**Crystals of four elements: minimum optical phonon frequency and volume per atom**

The table lists 18 crystals of four elements with their minimum optical phonon frequency and volume per atom. All values were calculated with PET-OMAD-S in UPET.

| crystal | structure | min. optical phonon at Γ (cm⁻¹) | volume per atom (Å³) |
|---|---|---|---|
| CsRbIBr | P4/mmm | 25 | 48.57 |
| ZnPb2SeS2 | I-4m2 | −38 | 29.18 |
| Ba2AuSbS4 | Pmmm | −91 | 28.05 |
| In6SbAs2P3 | P-4m2 | 35 | 27.73 |
| Ga5InSbAs5 | P3m1 | 28 | 24.58 |
| CdRuSbP | R3m | 19 | 22.42 |
| La2ZnNiS6 | R-3 | 54 | 19.13 |
| LiMgPdSn | F-43m | 129 | 16.58 |
| TaWMoAs3 | P3m1 | 105 | 16.20 |
| NbSi3Ge2C2 | Cmm2 | −137 | 15.49 |
| Ta2Ru3MoSi3 | Amm2 | 93 | 14.16 |
| Al3B3As2N4 | Cm | −75 | 13.98 |
| CaMgMo2N6 | Cm | 111 | 13.83 |
| Ba2InPO6 | P4/mmm | −617 | 13.12 |
| Ta4NbWC6 | P3m1 | 31 | 10.84 |
| HfTa2V2C5 | Immm | 100 | 10.35 |
| LiNb2HO6 | R3 | −1403 | 9.58 |
| MoSnH2O6 | R-3 | −1391 | 8.82 |

The minimum optical phonon frequency is highest for LiMgPdSn (129 cm⁻¹) and lowest for LiNb2HO6 (−1403 cm⁻¹). Knowing the volume per atom of a crystal here does not tell us much about its minimum optical phonon frequency. The mean minimum optical phonon frequency is −1137 cm⁻¹ for the 3 crystals that contain oxygen, and 26 cm⁻¹ for the rest. A negative value in this table marks an imaginary phonon frequency. An imaginary frequency means that the structure is not stable in this form.